The values in this table are minimum direct gaps for 16 crystals that contain bismuth, calculated in Quantum ESPRESSO at the WC level. The atomic positions and cell shapes were taken from a prior PBE relaxation. The average atomic mass is just a consequence of the composition, so it is not an output of the calculations.

```
crystal             mean atomic mass (u)  minimum direct gap (eV)
LuAl2BiO6 (P4/mmm)                    53                     2.89
BiAsO4 (I4_1/a)                       58                     2.84
LuScAlBiO6 (R3)                       55                     2.63
YAl2BiO6 (I-42m)                      45                     2.59
Ga2InBiO6 (R3)                        56                     2.41
ScBi3O6 (R3)                          77                     2.30
Cs3BiSbBr9 (P3m1)                    103                     2.29
BiSbO4 (I4_1/a)                       66                     2.24
BiVO4 (I4_1/a)                        54                     2.21
TiWBi2O8 (C2)                         65                     2.16
TiMoBi2O8 (C2)                        57                     1.91
ScBiO3 (P6_3/mmc)                     60                     1.87
KBiS2 (R-3m)                          78                     1.66
V4AgBiO12 (P-1)                       40                     1.52
LiScBi2O7 (C2)                        53                     0.79
Bi2Sb2Te3Se3 (Cm)                    128                     0.65
```

In this table there is no clear relation between the minimum direct gap and the mean atomic mass. Splitting the table helps here: the 3 crystals that contain aluminium average 2.70 eV in minimum direct gap, the others 1.91 eV.